## Table of density and mean nearest-neighbour distance for crystals that contain silicon

Here we compare 11 crystals that contain silicon. We calculate their density and mean nearest-neighbour distance with SevenNet-l3i5+D3(BJ), using SevenNet. The formula fixes the mean atomic mass, so no calculation enters it.

| crystal | structure | density (g/cm³) | mean atomic mass (u) | mean nearest-neighbour distance (Å) |
|---|---|---|---|---|
| Si3CO8 | P3m1 | 2.039 | 18.7 | 1.502 |
| ScAlSi2O7 | C2 | 3.444 | 21.8 | 1.697 |
| Si5GeN8 | R-3m | 4.513 | 23.2 | 1.815 |
| Si3SnO8 | Cmmm | 5.145 | 27.6 | 1.812 |
| SnSiO4 | P-6m2 | 2.575 | 35.1 | 1.692 |
| ZrSiC2 | P6_3mc | 4.408 | 35.8 | 1.980 |
| HfSi2GeN4O2 | P1 | 4.860 | 39.5 | 1.734 |
| HfSiO4 | F-43m | 3.221 | 45.1 | 1.681 |
| Hf2TiSiO8 | I-4m2 | 6.767 | 46.7 | 1.785 |
| ZrHf2SiO8 | I-4m2 | 6.902 | 50.4 | 1.851 |
| SiGe5Sn2 | Fmm2 | 5.229 | 78.6 | 2.467 |

Where the density is higher, the mean nearest-neighbour distance tends to be larger too. The tendency fails for Hf2TiSiO8 against ZrSiC2: the density of Hf2TiSiO8 is higher (6.767 g/cm³ versus 4.408 g/cm³), and still its mean nearest-neighbour distance is smaller (1.785 Å versus 1.980 Å). Of all entries, SiGe5Sn2 shows the largest mean nearest-neighbour distance (2.467 Å), while Si3CO8 shows the smallest mean nearest-neighbour distance (1.502 Å). Whether all of these crystals can be made remains open, since calculations of this kind do not settle it. Some exist only on paper.